The gap between filled and empty levels and maximum atomic spin moment of 10 point defects in crystals that contain oxygen were computed at the mBJ level with VASP. The table below gives the results. The calculations used structures relaxed beforehand with r2SCAN.

| crystal | crystal structure | defect | gap between filled and empty levels (eV) | max. spin moment of an atom (μB) |
|---|---|---|---|---|
| BiFeO3 | R3c | Be-doped, cell of 40 atoms | 0.00 | 4.00 |
| ScFeBi2O6 | R3 | 16.7% Cl | 1.62 | 3.68 |
| Zr3HfO8 | Amm2 | Nb-doped, cell of 24 atoms | 1.09 | 0.91 |
| ZrHfO4 | P-4m2 | Zr vacancy, cell of 47 atoms | 3.45 | 0.77 |
| Ba2ZrSnO6 | P4/mmm | 16.7% N | 0.00 | 0.73 |
| SnSiO4 | Cmmm | 25% N | 3.86 | 0.66 |
| NaReO4 | I4_1/a | 12.5% N | 2.22 | 0.57 |
| TiO2 | I4_1/amd | Au-doped, cell of 30 atoms | 1.02 | 0.40 |
| BiAsO4 | P2_1/c | H interstitial, cell of 25 atoms | 2.11 | 0.29 |
| Li2TaSbO6 | R3 | Hf-doped, cell of 40 atoms | 0.00 | 0.23 |

In this set, the maximum atomic spin moment did not follow the gap between filled and empty levels in any clear way. The mean maximum atomic spin moment was 2.66 μB for the 3 crystals that contain bismuth and 0.61 μB for all other entries.